**Minimum direct gap and volume per atom of crystals that contain tellurium**

Here we have 12 crystals that contain tellurium. For each one, the minimum direct gap and volume per atom were calculated with PBE+D3(BJ) in VASP 6.6.1.

```
crystal         structure  minimum direct gap (eV)  volume per atom (Å³)
Ga3In5Te3Se5           Cm                     0.16                 29.63
BiSb3Te2Se4           R3m                     0.29                 28.37
Zn3HgTe2Se2          Pmm2                     0.31                 26.99
CuSbTe2              Pnma                     0.61                 27.95
ScSb3Te3Se3            Cm                     0.61                 28.46
HgPbTe2               R3m                     0.72                 37.55
AuTeI              P2_1/c                     0.85                 31.67
W2TeSe3              Pmm2                     0.90                 21.03
ScSbTeSe2            P2/m                     0.93                 26.81
WMoTe4              P-6m2                     0.98                 24.20
YBiTeO2              I4mm                     1.54                 19.36
BeTe          zinc blende                     3.59                 21.79
```

HgPbTe2 has the largest volume per atom here, 37.55 Å³. YBiTeO2 has the smallest, 19.36 Å³. Put the minimum direct gap next to the volume per atom. Where the minimum direct gap is larger, the volume per atom is mostly smaller. Not every pair follows this. For HgPbTe2, the minimum direct gap is 0.72 eV, above the 0.29 eV of BiSb3Te2Se4. But the volume per atom of HgPbTe2 is 37.55 Å³, which is larger than the 28.37 Å³ of BiSb3Te2Se4.